### Density of states near the Fermi level and maximum atomic spin moment of crystals of three elements

Using VASP at the BLYP level, we calculated the density of states near the Fermi level and maximum atomic spin moment of 9 crystals of three elements. The values are listed below. Before these calculations, all structures were relaxed using PBEsol. The mean atomic mass needs no calculation, since it follows from the formula alone.

```
crystal    structure  DOS within 0.2 eV of the Fermi level (states/eV per atom)  max. spin moment of an atom (μB)  mean atomic mass (u)
TiFeTe4         P2/m                                                      0.737                              0.95                102.35
Fe2TeSe        P-6m2                                                      0.978                              1.58                 79.57
FeRhGe         P-62m                                                      0.735                              2.63                 77.13
Co3Cu3Sb2      P-4m2                                                      0.922                              0.98                 76.37
VPbO2           R-3m                                                      0.993                              1.67                 72.53
Co2CuAg           Cm                                                      0.889                              1.58                 72.32
LaMnSi2         Cmcm                                                      0.460                              1.80                 62.50
Li2FeO2         Immm                                                      0.291                              1.86                 20.34
Li2MnO2         Immm                                                      0.248                              2.80                 20.16
```

The maximum atomic spin moment ranges from 0.95 μB for TiFeTe4 to 2.80 μB for Li2MnO2. There is a general tendency for the maximum atomic spin moment to fall as the mean atomic mass rises: a higher mean atomic mass mostly goes with a smaller maximum atomic spin moment. Compare FeRhGe with Co2CuAg: FeRhGe has the higher mean atomic mass (77.13 u against 72.32 u) but the larger maximum atomic spin moment (2.63 μB against 1.58 μB). A similar mean atomic mass does not imply a similar maximum atomic spin moment. For Li2FeO2 and Li2MnO2 the mean atomic masses are 20.34 u and 20.16 u, whereas the maximum atomic spin moments are 1.86 μB and 2.80 μB.